**Crystals of space group Cmc2_1: effective electron mass, band gap, volume per atom and effective hole mass**

Here are 9 crystals of space group Cmc2_1. For each one the table gives the effective electron mass, band gap, volume per atom and effective hole mass. These are calculated values, from PBEsol runs in VASP 6.6.1.

| crystal | electron mass (mₑ) | band gap (eV) | volume per atom (Å³) | hole mass (mₑ) |
|---|---|---|---|---|
| La2ZrTiO7 | 1.93 | 3.035 | 13.5 | 4.6 |
| BaSrSnO4 | 0.39 | 2.767 | 15.6 | 2.0 |
| Sr2Nb2O7 | 0.90 | 2.644 | 13.7 | 1.9 |
| LuTaO4 | 1.69 | 3.466 | 13.0 | 1.8 |
| TiSi2C3 | 0.53 | 0.910 | 11.1 | 1.3 |
| Ta2NbN5 | 0.38 | 0.920 | 12.7 | 0.5 |
| Mg2CdSe2S | 0.18 | 2.044 | 25.6 | 0.5 |
| KYCdAs2 | 0.34 | 0.657 | 26.1 | 0.4 |
| ZnCd2Te3 | 0.07 | 0.784 | 32.0 | 0.2 |

Crystals with a larger volume per atom tend to have a smaller effective electron mass. The rule is not strict. La2ZrTiO7 is an exception. Its volume per atom is larger than that of TiSi2C3 (13.5 Å³ against 11.1 Å³). Yet its effective electron mass is larger: 1.93 mₑ against 0.53 mₑ. The same happens with Sr2Nb2O7 and Ta2NbN5. Of the two, Sr2Nb2O7 has the larger volume per atom: 13.7 Å³ as against 12.7 Å³. But the effective electron mass of Sr2Nb2O7 is larger than that of Ta2NbN5, at 0.90 mₑ as against 0.38 mₑ. The mean volume per atom is 27.9 Å³ for the 3 crystals that contain cadmium, and 13.3 Å³ for the rest.

Band gaps from PBEsol are usually smaller than measured ones.